This table holds calculated band gap, surface energy, electron affinity and mean nearest-neighbour distance for 6 films that contain bromine. The calculations used PBE and were run in SIESTA.

\begin{tabular}{lrrrrrr}
\hline
crystal & crystal structure & film & band gap (eV) & surface energy (J/m²) & electron affinity (eV) & mean nearest-neighbour distance (Å) \\
\hline
NaBr(110) & rock salt & 6.4 Å & 3.492 & 0.3 & 1.933 & 2.96 \\
CuAgBr2(11-20) & R3m & 8.4 Å & 1.260 & 0.1 & 3.996 & 2.50 \\
Na5Br4Cl(100) & I4/mmm & 8.4 Å & 3.779 & 0.3 & 1.906 & 2.86 \\
SrCaPBr(110) & P4/mmm & 12.3 Å & 0.683 & 0.3 & 2.154 & 2.96 \\
Na2BrCl(11-20) & R-3m & 10.4 Å & 3.933 & 0.3 & 1.747 & 2.82 \\
Sc2BiBrO4(101) & P4/mmm & 3.6 Å & 2.290 & 0.5 & 3.413 & 2.11 \\
\hline
\end{tabular}

Where the electron affinity is larger, the band gap is mostly smaller. The tendency does not hold for CuAgBr2(11-20) and SrCaPBr(110). With 3.996 eV against 2.154 eV, CuAgBr2(11-20) has the larger electron affinity, but its band gap, 1.260 eV, is larger than that of SrCaPBr(110), 0.683 eV. Crystals that contain sodium (3 of them) average 3.735 eV in band gap, while the others average 1.411 eV.